# A table of calculated distance to the site's neighbours, change in volume per atom and maximum gap near the Fermi level for point defects in crystals that contain aluminium

We calculated the distance to the site's neighbours, change in volume per atom and maximum gap near the Fermi level of 7 point defects in crystals that contain aluminium with PBEsol, using VASP 6.6.1, and collected the results in the table below.

```
crystal     crystal structure                      defect  mean distance to neighbours (Å)  change in volume (%)  max. gap near the Fermi level (eV)
Al2O3                    C2/m  Ge-doped, cell of 30 atoms                           2.0807                   2.8                                 2.6
AlGaIn2As4                I-4  Be-doped, cell of 32 atoms                           2.2768                  −1.8                                 0.5
InAlN2                     Cm                     12.5% O                           2.0884                   1.0                                 0.8
AlGa5N6                    Cm   P-doped, cell of 36 atoms                           2.2100                   3.7                                 1.7
Al2SiO5                  Pnnm  Sn-doped, cell of 32 atoms                           2.1900                   4.8                                 3.0
Al4GaSb5                 Imm2                      10% Te                           2.7530                   1.0                                 0.8
Al4InSb5                  R3m  Si-doped, cell of 30 atoms                           2.4627                  −1.8                                 0.9
```

The calculations placed Sn-doped Al2SiO5 at the top of the range in maximum gap near the Fermi level, with 3.0 eV, and Be-doped AlGaIn2As4 at the bottom, with 0.5 eV. In general, a larger maximum gap near the Fermi level went together with a larger change in volume per atom, although not in every case. The tendency did not hold for Si-doped Al4InSb5 compared with InAlN2 with 12.5% O: with a larger maximum gap near the Fermi level (0.9 eV against 0.8 eV), Si-doped Al4InSb5 had a smaller change in volume per atom, −1.8 % against 1.0 %. Averaged over the 3 crystals that contain indium, the maximum gap near the Fermi level was 0.7 eV. The remaining crystals averaged 2.0 eV.